Elastic constant C12 and maximum zone-centre phonon frequency without LO shift of crystals that contain nitrogen

Here are 12 crystals that contain nitrogen with their elastic constant C12 and maximum zone-centre phonon frequency without LO shift. The values come from MACE-MPA-0 calculations run in MACE 0.3.16.

```
crystal     structure  C12 (GPa)  max. phonon at Γ, no LO shift (cm⁻¹)
La3InN          Pm-3m         42                                 170.3
Au3N        ReO3 type         51                                 273.3
Hf3CrN4         Pm-3m        156                                 446.3
GaInAsN           R3m         53                                 447.9
Ta3NbN4          P3m1        194                                 457.8
ZrHf4N5          R-3m        181                                 460.2
ZrCdN2           R-3m        137                                 562.7
HfTiCN           R-3m        141                                 633.7
Cs2Zn3SeN2     P6/mmm         55                                 678.0
Ba2ZrHfN4        P4mm        121                                 683.4
Cs2Mg3SeN2     P6/mmm         50                                 832.0
HgSiN2           P3m1         68                                 999.3
```

HgSiN2 has the highest maximum zone-centre phonon frequency without LO shift in the table at 999.3 cm⁻¹, and La3InN the lowest at 170.3 cm⁻¹. I don't see any clear relation between elastic constant C12 and maximum zone-centre phonon frequency without LO shift in this table. Look at Au3N and Cs2Mg3SeN2: elastic constant C12 of 51 GPa and 50 GPa, nearly equal, maximum zone-centre phonon frequency without LO shift of 273.3 cm⁻¹ and 832.0 cm⁻¹, clearly not.